## Computed values of minimum direct gaps for crystals that contain antimony

I used VASP with r2SCAN to calculate the minimum direct gaps of 11 crystals that contain antimony. The table collects the results. I had relaxed the crystal structures with LDA before these calculations. No calculation was needed for the mean atomic mass, since the formula fixes it.

| crystal | minimum direct gap (eV) | mean atomic mass (u) |
|---|---|---|
| Li3Zn2SbO6 (C2/m) | 3.602 | 31 |
| K3TaSb2O9 (P-3m1) | 2.510 | 46 |
| Li3Hg2SbO6 (C2/m) | 1.422 | 53 |
| Al4Sb2AsP (Ama2) | 1.238 | 57 |
| WSb2O6 (Aea2) | 1.429 | 58 |
| Ga5SbAs2P2 (R3m) | 0.202 | 68 |
| Ga6Sb2As3P (Pmm2) | 0.755 | 76 |
| Al5InSb6 (P31m) | 1.289 | 82 |
| Zn4Si3GeSb8 (P-4) | 0.556 | 87 |
| In3SbAsP (Imm2) | 0.351 | 95 |
| GaIn2Sb3 (Imm2) | 0.302 | 111 |

In this table the largest minimum direct gap belongs to Li3Zn2SbO6, with 3.602 eV, and the smallest minimum direct gap to Ga5SbAs2P2, with 0.202 eV. Where the mean atomic mass is higher, the minimum direct gap tends to be smaller. The tendency does not hold for Zn4Si3GeSb8 and Ga5SbAs2P2. The mean atomic mass of Zn4Si3GeSb8 is higher (87 u against 68 u), but its minimum direct gap (0.556 eV) is larger than that of Ga5SbAs2P2 (0.202 eV). I split the table into the 4 crystals that contain oxygen and the others. The mean minimum direct gap is 2.241 eV for the first group and 0.670 eV for the second.